Crystals that contain niobium: elastic constant C33 and elastic constant C12

We calculated elastic constant C33 and elastic constant C12 for 10 crystals that contain niobium. The runs used MACE-MPA-0 in MACE. Results are in the table.

```
crystal     structure  C33 (GPa)  C12 (GPa)
NbSn3S8          R-3m         81         25
HfNbSe4         P-4m2         97         88
NbSi2BiO8       I-4m2        413         74
NbW4             R-3m        490        250
Zr4NbN5        I4/mmm        466        236
NbAlCoRh         P4mm        325        118
Nb5Co11          P4mm        274        178
TaNbAg2O6         R-3        250        100
NbGe2Sb           R3m         44         41
Nb3SnPb2O9     P4/mmm        282        135
```

The elastic constant C12 ranges from 25 GPa for NbSn3S8 to 250 GPa for NbW4. Crystals with a higher elastic constant C33 mostly have a higher elastic constant C12 as well. NbSi2BiO8 and Nb5Co11 do not fit. With 413 GPa against 274 GPa, NbSi2BiO8 has the higher elastic constant C33. Its elastic constant C12, 74 GPa, is nonetheless lower than that of Nb5Co11, 178 GPa.